For 6 crystals that contain oxygen, the table gives the minimum direct gaps as calculated with WC using FLEUR. The geometries used here had been relaxed with PBEsol. The mean atomic mass is derived from the formula alone.

| crystal | structure | mean atomic mass (u) | minimum direct gap (eV) |
|---|---|---|---|
| ZnAl2O4 | spinel | 26.19 | 4.0 |
| RbNbO3 | Amm2 | 45.27 | 3.0 |
| NaNbO3 | Amm2 | 32.78 | 2.9 |
| La2O3 | P-4m2 | 65.16 | 2.2 |
| LuGa2InO6 | P-3m1 | 52.52 | 1.8 |
| Lu2O3 | P-4m2 | 79.59 | 1.1 |

Crystals with a higher mean atomic mass tend to have a smaller minimum direct gap, though not in every case. One exception is RbNbO3. It has a higher mean atomic mass than NaNbO3, 45.27 u against 32.78 u, but a larger minimum direct gap, 3.0 eV against 2.9 eV.